Listed below are 9 crystals of space group Cm with their minimum direct gap, density and volume per atom, as obtained from rev-vdW-DF2 calculations in CP2K.

```
crystal    minimum direct gap (eV)  density (g/cm³)  volume per atom (Å³)
W2Mo2SeS7                     1.45             6.53                  18.3
AlB3P2N2                      0.98             3.05                  10.2
W2MoSe3S3                     1.54             7.49                  19.6
Hf5Se7S3                      0.73             7.13                  23.9
SnSeS                         0.70             5.06                  25.1
ScAl4GaN6                     3.52             3.74                  11.3
Ge2Sb2S5                      0.36             4.16                  24.4
W2MoSe2S4                     1.37             7.26                  19.1
Sn5Se7S3                      0.53             5.32                  25.9
```

- The volume per atom is largest for Sn5Se7S3 (25.9 Å³) and smallest for AlB3P2N2 (10.2 Å³).
- A larger minimum direct gap mostly goes with a smaller volume per atom in this set.
- The tendency does not hold in every case. Compare W2MoSe3S3 and AlB3P2N2: the former has the larger minimum direct gap (1.54 eV against 0.98 eV), but its volume per atom is larger (19.6 Å³ against 10.2 Å³).
- For the 6 entries that contain selenium, the mean volume per atom is 22.0 Å³, compared with 15.3 Å³ for all other entries.